# Density of states near the Fermi level and maximum atomic spin moment of point defects in crystals that contain manganese, calculated values

The following table holds 11 point defects in crystals that contain manganese together with their density of states near the Fermi level and maximum atomic spin moment, all calculated by me with PBE in FLEUR MaX-R8.1. I took the crystal structures from earlier relaxations with PBEsol.

| crystal | crystal structure | defect | DOS within 0.4 eV of the Fermi level (states/eV per atom) | max. spin moment of an atom (μB) |
|---|---|---|---|---|
| MnPtSb | half-Heusler | 25% Zn | 0.329 | 4.02 |
| MnS | rock salt | 25% Cr | 0.629 | 3.87 |
| MnFeNi6 | P4/mmm | 16.7% Li, −2% biaxial strain in the (001) plane | 0.769 | 3.32 |
| MnCoNi6 | P4/mmm | Ni vacancy (next to 4 Co and 8 Ni), cell of 31 atoms | 1.162 | 3.25 |
| MnNi3 | Cu3Au type | 16.7% Al | 0.628 | 3.22 |
| Mn3CuAs2 | P4mm | 25% P | 0.598 | 3.07 |
| MnS2 | Fd-3m | 25% Cr | 0.443 | 2.72 |
| Mn2Co21B6 | Fm-3m | Pt-doped, cell of 29 atoms | 1.121 | 2.54 |
| VMnCS | P3m1 | 25% N | 0.685 | 2.22 |
| MnAl4Ni3 | P4/mmm | 25% Ge | 0.485 | 2.03 |
| Mn3AlC | Pm-3m | 25% B | 0.840 | 1.31 |

The density of states near the Fermi level is highest for the Ni vacancy in MnCoNi6, with 1.162 states/eV per atom, and lowest for MnPtSb with 25% Zn, with 0.329 states/eV per atom. Knowing the density of states near the Fermi level of a crystal in this table tells me little about its maximum atomic spin moment.